For 11 crystals that contain phosphorus, I calculated the density and minimum direct gap with r2SCAN in GPAW 26.7.0. The results are in the table below.

| crystal | structure | density (g/cm³) | minimum direct gap (eV) |
|---|---|---|---|
| YCd2PC | P4mm | 5.91 | 0.622 |
| In2AsP | P-4m2 | 5.17 | 0.538 |
| SrIn2P2 | P6_3/mmc | 4.78 | 0.740 |
| InP | zinc blende | 4.72 | 1.030 |
| AlIn2P2N | Imm2 | 4.66 | 0.353 |
| AlIn2SbP2 | I-4m2 | 4.61 | 0.832 |
| LiCdP | half-Heusler | 4.41 | 1.067 |
| GaBPN | P3m1 | 4.37 | 0.729 |
| AlB2SbP2 | P3m1 | 3.83 | 0.809 |
| Al2GaP3 | P3m1 | 2.91 | 2.539 |
| LiBeP | P4/nmm | 1.97 | 1.978 |

Of the crystals in the table, Al2GaP3 has the largest minimum direct gap, at 2.539 eV, and AlIn2P2N has the smallest minimum direct gap, at 0.353 eV. Crystals with a higher density tend, on the whole, to have a smaller minimum direct gap. An exception can be seen in InP, whose density (4.72 g/cm³) is higher than that of GaBPN (4.37 g/cm³), while its minimum direct gap (1.030 eV) is larger than that of GaBPN (0.729 eV). The mean minimum direct gap is 0.699 eV for the 5 crystals that contain indium, against 1.291 eV for the rest.